### The density, band gap, lattice parameter b and mean nearest-neighbour distance of crystals of space group Ibam

This table gives the density, band gap, lattice parameter b and mean nearest-neighbour distance for 7 crystals of space group Ibam. The values come from calculations with PBEsol, done in Quantum ESPRESSO 7.5.

| crystal | density (g/cm³) | band gap (eV) | b (Å) | mean nearest-neighbour distance (Å) |
|---|---|---|---|---|
| Li3FeN2 | 3.38 | 0.00 | 9.39 | 1.97 |
| InAg3S2 | 5.75 | 0.38 | 9.23 | 2.44 |
| K2NaGaAs2 | 3.29 | 0.90 | 14.77 | 2.85 |
| Cs2SiP2 | 3.70 | 1.23 | 14.07 | 2.75 |
| LiAg3S2 | 5.27 | 1.38 | 11.83 | 2.35 |
| Na3AgS2 | 2.92 | 2.20 | 12.46 | 2.56 |
| ZnSiO3 | 3.35 | 3.47 | 10.91 | 1.69 |

As a tendency, the mean nearest-neighbour distance is larger in crystals whose lattice parameter b is larger. This does not hold for every pair. ZnSiO3 and InAg3S2 go against this tendency. The lattice parameter b of ZnSiO3 is larger, 10.91 Å against 9.23 Å. Yet its mean nearest-neighbour distance is smaller, 1.69 Å against 2.44 Å. Of all crystals in the table, K2NaGaAs2 has the largest mean nearest-neighbour distance, at 2.85 Å. The smallest mean nearest-neighbour distance belongs to ZnSiO3, at 1.69 Å. Li3FeN2 and InAg3S2 are close in lattice parameter b (9.39 Å, 9.23 Å). They differ clearly in mean nearest-neighbour distance (1.97 Å, 2.44 Å).